Calculated band gap and net spin moment per atom of films that contain oxygen

Calculations with HSE06 in the unnamed plane-wave code gave the band gap and net spin moment per atom of 13 films that contain oxygen. The table below shows the results.

| crystal | crystal structure | film | band gap (eV) | net moment per atom (μB) |
|---|---|---|---|---|
| Mg4VO5(001) | I4/m | 6.4 Å | 1.5 | 0.300 |
| MoO2(311) | fluorite | 8.9 Å | 1.9 | 0.667 |
| Nb2Cu3O8(001) | P-1 | 17.3 Å | 3.0 | 0.231 |
| NiMoO4(110) | Cmcm | 9.4 Å | 3.0 | 0.333 |
| CuWO4(001) | P2/c | 5.0 Å | 3.2 | 0.167 |
| La2MgMnO6(11-20) | R-3 | 11.0 Å | 3.2 | 0.300 |
| BaY2NiO5(100) | Immm | 3.7 Å | 3.5 | 0.222 |
| NiWO4(010) | P2/c | 11.2 Å | 3.6 | 0.333 |
| Ba2CuP2O8(001) | C2/m | 13.2 Å | 3.6 | 0.077 |
| Mn2As2O7(110) | C2/m | 5.2 Å | 3.7 | 0.909 |
| MgVO3(110) | Cmcm | 4.7 Å | 3.7 | 0.200 |
| SrCoGe2O6(001) | C2/c | 10.5 Å | 3.7 | 0.300 |
| CoAs2O6(10-11) | P-31m | 6.1 Å | 3.8 | 0.333 |

Mn2As2O7(110) has the largest net spin moment per atom in the table (0.909 μB). The smallest belongs to Ba2CuP2O8(001) (0.077 μB). The net spin moment per atom does not follow the band gap in any clear way here. Averaged over the 3 crystals that contain copper, the net spin moment per atom is 0.158 μB. Averaged over the others, it is 0.390 μB.